Here we look at 8 crystals that contain strontium. Their formation energy, band gap on the k-point mesh and volume per atom were calculated with PBE+U, using VASP, and are given in the table. A gap below 0.1 eV counts as zero. Whether all of these crystals can be made is not something these calculations answer, and a few exist only on paper.

```
crystal             formation energy (eV/atom)  gap on the k-point mesh (eV)  volume per atom (Å³)
Sr3CrAlO6 (R-3c)                        -2.998                           3.7                  13.3
SrCrSi2O7 (Cmcm)                        -2.936                           0.9                  12.8
Sr5V2BiO10 (Cm)                         -2.828                           0.8                  15.1
SrV4O8 (C2/m)                           -2.635                           0.9                  14.4
Sr3MnPtO6 (R-3c)                        -2.465                           2.3                  14.3
SrCrGe2O7 (Cmcm)                        -2.262                           0.5                  14.4
Sr3Eu2Mg2P6 (Pbam)                      -0.900                           0.0                  26.2
SrGdAgGe3 (Fddd)                        -0.505                           0.0                  23.8
```

Although Sr3MnPtO6 and SrCrGe2O7 are very close in volume per atom, at 14.3 Å³ and 14.4 Å³, their band gaps on the k-point mesh of 2.3 eV and 0.5 eV are far apart. Most of the time, the crystals whose volume per atom is larger are the ones whose band gap on the k-point mesh is smaller. One case that goes against this is Sr3MnPtO6 compared with SrCrSi2O7. With a volume per atom of 14.3 Å³ against 12.8 Å³, Sr3MnPtO6 has the larger volume per atom, but its band gap on the k-point mesh of 2.3 eV is larger than the 0.9 eV of SrCrSi2O7.